This page collects the calculated change in volume per atom, distance to the site's neighbours and gap between filled and empty levels of 11 selenium-doped crystals that contain oxygen, obtained with PBEsol in the unnamed code.

| crystal | crystal structure | defect | change in volume (%) | mean distance to neighbours (Å) | gap between filled and empty levels (eV) |
|---|---|---|---|---|---|
| MgSiO3 | Pnma | Se-doped, cell of 40 atoms | 6.2 | 2.28 | 3.700 |
| Sr2Hf3O8 | C2/m | Se-doped, cell of 26 atoms | 3.6 | 2.62 | 3.387 |
| SrAl4O7 | C2/c | Se-doped, cell of 24 atoms | 4.6 | 2.38 | 3.156 |
| Sr2TaAlO6 | Fm-3m | Se-doped, cell of 40 atoms | 5.7 | 2.34 | 2.993 |
| LiNbO3 | R-3 | Se-doped, cell of 40 atoms | 6.2 | 2.53 | 2.510 |
| MgTi2O5 | Cmcm | Se-doped, cell of 48 atoms | 2.9 | 2.46 | 1.741 |
| ScVO4 | I4_1/amd | Se-doped, cell of 36 atoms | 4.1 | 2.19 | 1.699 |
| CaGe2O5 | Pbam | Se-doped, cell of 32 atoms | 6.0 | 2.31 | 1.159 |
| ZnO | zinc blende | Se-doped, cell of 32 atoms | 4.0 | 2.34 | 0.490 |
| SnO2 | P4_2/mnm | Se-doped, cell of 24 atoms | 6.0 | 2.47 | 0.419 |
| PbO2 | Pa-3 | Se-doped, cell of 24 atoms | 5.1 | 2.62 | 0.000 |

The gap between filled and empty levels ranges from 0.000 eV for Se-doped PbO2 to 3.700 eV for Se-doped MgSiO3. In this table, distance to the site's neighbours and gap between filled and empty levels show no clear relation.